# Computed outward shift of the neighbours and maximum shift of a host atom for a set of aluminium vacancies

Calculations with PBEsol in GPAW provided the outward shift of the neighbours and maximum shift of a host atom of 18 aluminium vacancies, which are presented in the following table.

| crystal | crystal structure | defect | mean outward shift of neighbours (Å) | max. shift of a host atom (Å) |
|---|---|---|---|---|
| AlGa3SbAs3 | Pm | Al vacancy, cell of 31 atoms | −0.3 | 0.71 |
| Al2GaBAs4 | Cm | Al vacancy (site 2 of 2), cell of 31 atoms | −0.3 | 0.50 |
| Al2SbP | P-4m2 | Al vacancy, cell of 31 atoms | −0.3 | 0.53 |
| Al3AsP2 | Imm2 | Al vacancy (next to 2 As and 2 P), cell of 29 atoms | −0.2 | 0.44 |
| Ga3AlAs4 | Pm | Al vacancy (site 2 of 2), cell of 31 atoms | −0.2 | 0.28 |
| AlGa2As3 | Cmc2_1 | Al vacancy, cell of 23 atoms | −0.2 | 0.28 |
| Al2CuS4 | – | Al vacancy (4-fold site), sheet, cell of 27 atoms | −0.2 | 0.31 |
| Al6SbAs4P | C222 | Al vacancy (next to 4 As), cell of 23 atoms | −0.1 | 0.22 |
| BaAl4 | I4/mmm | Al vacancy (4-fold site), cell of 44 atoms | −0.1 | 0.10 |
| AlP | zinc blende | Al vacancy, cell of 53 atoms | −0.1 | 0.06 |
| Al7Ga | Cmmm | Al vacancy (next to 11 Al and 1 Ga), cell of 31 atoms | −0.1 | 0.09 |
| Al3Cu | P-3m1 | Al vacancy (next to 9 Al and 3 Cu), cell of 35 atoms | 0.0 | 0.04 |
| AlCuAg | P3m1 | Al vacancy, cell of 26 atoms | 0.0 | 0.08 |
| TiTaAl6 | P-6m2 | Al vacancy (site 2 of 2), cell of 23 atoms | 0.0 | 0.08 |
| Zr2Al | I4/mcm | Al vacancy, −0.8% biaxial strain in the (001) plane, cell of 23 atoms | 0.0 | 0.04 |
| Ti3Al | P6_3/mmc | Al vacancy, cell of 23 atoms | 0.0 | 0.02 |
| NaAlSi2O6 | C2/c | Al vacancy, cell of 39 atoms | 0.2 | 0.27 |
| Ba3Al2Si2 | Immm | Al vacancy, cell of 34 atoms | 0.2 | 0.25 |

The maximum shift of a host atom ranges from 0.02 Å for the Al vacancy in Ti3Al to 0.71 Å for the Al vacancy in AlGa3SbAs3. Crystals with a larger maximum shift of a host atom tend to have a smaller outward shift of the neighbours, although the trend is not without exceptions. One departure from the trend concerns the Al vacancy in NaAlSi2O6 and the Al vacancy in AlP. With 0.27 Å against 0.06 Å, the Al vacancy in NaAlSi2O6 has the larger maximum shift of a host atom, but its outward shift of the neighbours (0.2 Å) is larger than that of the Al vacancy in AlP (−0.1 Å). The Al vacancy in Ba3Al2Si2 and the Al vacancy in Al3Cu likewise do not follow the tendency. The Al vacancy in Ba3Al2Si2 shows the larger maximum shift of a host atom, 0.25 Å compared with 0.04 Å for the Al vacancy in Al3Cu, but its outward shift of the neighbours, 0.2 Å, is larger than the 0.0 Å of the Al vacancy in Al3Cu.